Crystals that contain antimony, computed estimated Vickers hardness and Poisson's ratio

This table holds estimated Vickers hardness and Poisson's ratio for 19 crystals that contain antimony, all calculated in the unnamed plane-wave code at the PBE level.

| crystal | structure | estimated Vickers hardness (GPa) | Poisson's ratio |
|---|---|---|---|
| AlGaIn2Sb4 | Cm | 3 | 0.2642 |
| AlIn3Sb4 | Cm | 3 | 0.2734 |
| Al2SbAs | P-4m2 | 5 | 0.2535 |
| Ga3InSb4 | Amm2 | 4 | 0.2541 |
| AlGa3Sb4 | Cm | 4 | 0.2403 |
| Ga7Sb3P4 | R3 | 6 | 0.2292 |
| AlGa2In2Sb5 | R3m | 4 | 0.2643 |
| Ga3InSb2As2 | Fmm2 | 4 | 0.2476 |
| InBSbP | R3m | 7 | 0.2346 |
| AlInSbP | R3m | 4 | 0.2672 |
| Ga2SbP | Pmc2_1 | 6 | 0.2344 |
| InSb | zinc blende | 3 | 0.2786 |
| InBSb2 | P-4m2 | 4 | 0.2971 |
| In4SbAsP2 | Amm2 | 4 | 0.2807 |
| Ga2SbAs | R3m | 5 | 0.2367 |
| In3Sb2As | I-4m2 | 3 | 0.2809 |
| GaInSb2 | P-4m2 | 3 | 0.2612 |
| Al4SbAs2P | Cm | 6 | 0.2546 |
| GaAlSb2 | R3m | 4 | 0.2438 |

At the top of the Poisson's ratio range is InBSb2 with 0.2971. At the bottom is Ga7Sb3P4 with 0.2292. The table shows Poisson's ratio falling as estimated Vickers hardness rises. Crystals with a higher estimated Vickers hardness mostly have a lower Poisson's ratio. The tendency does not hold for InBSb2 and AlGaIn2Sb4. Despite a higher estimated Vickers hardness (4 GPa against 3 GPa), InBSb2 has a higher Poisson's ratio, 0.2971 against 0.2642. These calculations do not show whether every one of these crystals can be made. Some exist only on paper.